The table below lists layer spacing, interlayer binding energy, band gap and mean nearest-neighbour distance for 6 sheets that contain molybdenum, all calculated with PBE+D3(BJ) in VASP 6.6.1.

```
crystal                           form  layer spacing (Å)  binding energy of the two layers (J/m²)  band gap (eV)  mean nearest-neighbour distance (Å)
MoSe2    turned 180°, Se over a hollow             6.4433                                     0.49           1.18                               2.5294
MoS2             turned 180°, S over S             6.6381                                     0.34           1.56                               2.4006
MoSeS           turned 180°, S over Se             6.7941                                     0.35           1.02                               2.4461
MoTe2          turned 180°, Te over Mo             6.8553                                     0.59           0.82                               2.7179
MoTeS           turned 180°, S over Te             7.0405                                     0.38           0.00                               2.5173
MoTeSe            parallel, Se over Te             7.2906                                     0.36           0.78                               2.5987
```

In most cases the crystal with the larger layer spacing has the smaller band gap. Compare MoS2 with MoSe2: layer spacing is 6.6381 Å and 6.4433 Å, band gap is 1.56 eV and 1.18 eV. So MoS2 has the larger layer spacing but the larger band gap.